## Oxygen vacancies: maximum shift of a host atom and outward shift of the neighbours

The table lists maximum shift of a host atom and outward shift of the neighbours for 10 oxygen vacancies, calculated with PBEsol in VASP 6.6.1.

\begin{tabular}{lrrrr}
\hline
crystal & crystal structure & defect & max. shift of a host atom (Å) & mean outward shift of neighbours (Å) \\
\hline
BaCaW2O8 & I-4 & O vacancy (site 1 of 2), cell of 23 atoms & 0.26 & 0.14 \\
LaSc2BiO6 & R3 & O vacancy (3-fold site), cell of 29 atoms & 0.67 & 0.14 \\
Sr2MnO4 & I4/mmm & O vacancy (next to 1 Mn), cell of 27 atoms & 0.16 & 0.11 \\
BaSrTi2O6 & I4mm & O vacancy (site 1 of 2), cell of 29 atoms & 0.20 & 0.10 \\
BiSbO4 & C2/c & O vacancy (3-fold site), cell of 35 atoms & 0.39 & 0.10 \\
SrTiO3 & I4/mcm & O vacancy (4-fold site), cell of 39 atoms & 0.23 & 0.09 \\
Y2O3 & P6/mmm & O vacancy, cell of 29 atoms & 0.08 & 0.08 \\
ZnSnO3 & R32 & O vacancy (site 1 of 2), cell of 39 atoms & 0.22 & 0.00 \\
AlGa3GeO8 & Cm & O vacancy (site 5 of 8), cell of 25 atoms & 0.20 & -0.20 \\
CuPb2H4Cl2O4 & P4mm & O vacancy, cell of 25 atoms & 1.10 & -1.08 \\
\hline
\end{tabular}

No clear link between the maximum shift of a host atom and the outward shift of the neighbours appears here.